The table below lists the band gaps of 10 crystals of space group P3m1, calculated with SCAN in VASP. The crystal structures had been relaxed beforehand with PBEsol, a different method from the one used here. The mean atomic mass in the table is not a result of the calculations but follows directly from the formula. Calculations of this kind do not show whether all of these crystals can actually be made, and some of them exist only on paper.

```
crystal,mean atomic mass (u),band gap (eV)
GePb5,184.77,0.00
Hf3W3Si2C4,99.27,0.00
SrSiSb2,89.81,0.00
Al2GaSb3,81.49,0.61
Ta2VCN2,75.48,0.00
Mg2AsI,62.61,2.16
Y2AlInN4,46.96,1.47
YAlN2,35.98,2.21
Sc3Al2InN6,32.31,2.04
Al3InN4,31.47,1.53
```

Where a crystal has a higher mean atomic mass than another, its band gap is in most cases smaller. A counterexample is given by Mg2AsI and Al3InN4. Although Mg2AsI has the higher mean atomic mass (62.61 u against 31.47 u), a larger band gap is obtained for it (2.16 eV against 1.53 eV). The 5 crystals that contain aluminium have a mean band gap of 1.57 eV. For the remaining crystals it is 0.43 eV.